Here we compare energy above the bulk and band gap for 11 sheets that contain cadmium. The values come from calculations with PBE+D3(BJ), run in Quantum ESPRESSO 7.5.

```
crystal,form,energy above the bulk (J/m²),band gap (eV)
CdGeI6,4 layers,0.219,0.000
CdGe2SnTe2,single layer,0.656,0.000
In2Cd2O5,2 layers,0.388,0.672
CdPbTe2,2 layers,0.356,0.811
CdSn3O4,single layer,0.566,1.538
CdSn5O6,single layer,0.550,1.576
CdGeI4,single layer,0.221,1.976
CdHgBr4,single layer,0.203,2.178
CdPbI4,single layer,0.210,2.278
CdGeCl6,2 layers,0.182,2.509
CdCl2,5 layers,0.200,3.532
```

As a rule, a larger band gap goes with a lower energy above the bulk. Some crystals may not follow it. Take CdSn5O6 and CdGeI6. CdSn5O6 has the larger band gap, 1.576 eV against 0.000 eV. But its energy above the bulk is higher, 0.550 J/m² against 0.219 J/m².